For 11 crystals that contain scandium we give the mean nearest-neighbour distance, density and band gap. All values were computed with AM05 using VASP.

| crystal | structure | mean nearest-neighbour distance (Å) | density (g/cm³) | band gap (eV) |
|---|---|---|---|---|
| Sc2AlN3 | P3m1 | 1.992 | 3.4 | 2.61 |
| CuScO2 | P6_3/mmc | 1.892 | 4.6 | 2.37 |
| Sc3GaN4 | P-43m | 2.032 | 4.0 | 1.99 |
| ScGaB2N4 | Amm2 | 1.716 | 4.5 | 1.91 |
| ScAlInN3 | P3m1 | 2.170 | 5.9 | 1.61 |
| YSc2InN4 | Cmmm | 2.299 | 5.9 | 0.69 |
| ScPtSb | half-Heusler | 2.731 | 9.6 | 0.69 |
| Sc4GaN5 | R-3m | 2.205 | 4.9 | 0.25 |
| Y2Sc3AlN6 | Cm | 2.154 | 4.9 | 0.22 |
| ScAuSn | half-Heusler | 2.779 | 9.1 | 0.15 |
| NaLiSc2S4 | P4/mmm | 2.544 | 2.9 | 0.00 |

The band gap tends to fall as the mean nearest-neighbour distance rises. The tendency does not hold for YSc2InN4 and Y2Sc3AlN6. Although YSc2InN4 has the larger mean nearest-neighbour distance of the two (2.299 Å, 2.154 Å), its band gap of 0.69 eV is larger than the 0.22 eV of Y2Sc3AlN6. Compare ScAlInN3 and Y2Sc3AlN6: the mean nearest-neighbour distance is 2.170 Å and 2.154 Å, practically the same, but the band gap is 1.61 eV and 0.22 eV. At 2.61 eV, the band gap of Sc2AlN3 is the largest in the table. That of NaLiSc2S4, 0.00 eV, is the smallest.